# Table of layer spacing and energy above the bulk for sheets that contain chlorine

The following 9 sheets that contain chlorine are shown with layer spacing and energy above the bulk. The calculations used MACE-MPA-0+D3(BJ) and were run in MACE.

```
crystal          form  layer spacing (Å)  energy above the bulk (J/m²)
ZrHfN2Cl2    3 layers              9.244                         0.335
BeCl2        3 layers              6.066                         0.242
BiClO        2 layers              7.262                         0.374
Mg2ZnCl6     2 layers              5.721                         0.233
CdCl2        4 layers              5.785                         0.210
CuCl2        2 layers              5.747                         0.192
Ga4N3Cl3     2 layers              7.197                         0.327
MnZnPCl      3 layers              6.507                         0.258
Cd3HgBr3Cl5  2 layers              6.075                         0.190
```

The energy above the bulk and the layer spacing tend to go together. A higher energy above the bulk usually comes with a larger layer spacing. Compare Mg2ZnCl6 and Cd3HgBr3Cl5. The energy above the bulk is higher for Mg2ZnCl6 (0.233 J/m²) than for Cd3HgBr3Cl5 (0.190 J/m²). The layer spacing is smaller for Mg2ZnCl6 (5.721 Å) than for Cd3HgBr3Cl5 (6.075 Å). At 0.374 J/m², the energy above the bulk of BiClO is the highest here. The energy above the bulk of Cd3HgBr3Cl5, 0.190 J/m², is the lowest.